# Crystals that contain gallium, calculated band gaps

18 crystals that contain gallium. Columns: band gaps. Values calculated with PBE0@PBE, run in GPAW 26.7.0. Geometry from a prior relaxation with r2SCAN. Note on mean atomic mass: derived from the formula only.

```json
[
  {"crystal": "Al3GaP4 (Cc)", "band gap (eV)": 2.92, "mean atomic mass (u)": 34.3},
  {"crystal": "AlGa5N6 (P31m)", "band gap (eV)": 4.23, "mean atomic mass (u)": 38.3},
  {"crystal": "Zn2Ga3InO8 (R-3m)", "band gap (eV)": 4.40, "mean atomic mass (u)": 41.6},
  {"crystal": "YGa5N6 (P-3m1)", "band gap (eV)": 2.44, "mean atomic mass (u)": 43.5},
  {"crystal": "Ga3InN4 (P6_3mc)", "band gap (eV)": 2.94, "mean atomic mass (u)": 47.5},
  {"crystal": "AlGa2In3N6 (Cm)", "band gap (eV)": 2.66, "mean atomic mass (u)": 49.6},
  {"crystal": "GaP (zinc blende)", "band gap (eV)": 2.92, "mean atomic mass (u)": 50.3},
  {"crystal": "Al4GaAs5 (Cm)", "band gap (eV)": 2.67, "mean atomic mass (u)": 55.2},
  {"crystal": "AlGaIn2P4 (Pm)", "band gap (eV)": 2.65, "mean atomic mass (u)": 56.3},
  {"crystal": "Cs2AlGaS4 (C2)", "band gap (eV)": 5.05, "mean atomic mass (u)": 61.3},
  {"crystal": "GaAlAs2 (Pmn2_1)", "band gap (eV)": 2.66, "mean atomic mass (u)": 61.6},
  {"crystal": "AlGa2SbAs2 (Imm2)", "band gap (eV)": 1.73, "mean atomic mass (u)": 73.0},
  {"crystal": "Al2GaSb2As (Imm2)", "band gap (eV)": 1.82, "mean atomic mass (u)": 73.7},
  {"crystal": "AlGa4Sb2As3 (Cm)", "band gap (eV)": 1.63, "mean atomic mass (u)": 77.4},
  {"crystal": "Al2Ga3Sb4As (Cm)", "band gap (eV)": 1.85, "mean atomic mass (u)": 82.5},
  {"crystal": "Al2Ga3Sb5 (Imm2)", "band gap (eV)": 1.67, "mean atomic mass (u)": 87.2},
  {"crystal": "AlGa3InSb4As (Cm)", "band gap (eV)": 1.37, "mean atomic mass (u)": 91.3},
  {"crystal": "Ga3InHg2Se8 (C2)", "band gap (eV)": 2.33, "mean atomic mass (u)": 96.9}
]
```

- Of all entries, Cs2AlGaS4 has the largest band gap and AlGa3InSb4As the smallest (5.05 eV and 1.37 eV).
- In most rows a larger band gap goes with a lower mean atomic mass.
- Cs2AlGaS4 and YGa5N6 go against the trend. Band gap: 5.05 eV and 2.44 eV. Mean atomic mass: 61.3 u and 43.5 u, so the mean atomic mass of Cs2AlGaS4 is higher.
- 6 crystals contain antimony. Their mean band gap is 1.68 eV, against 3.16 eV for the rest.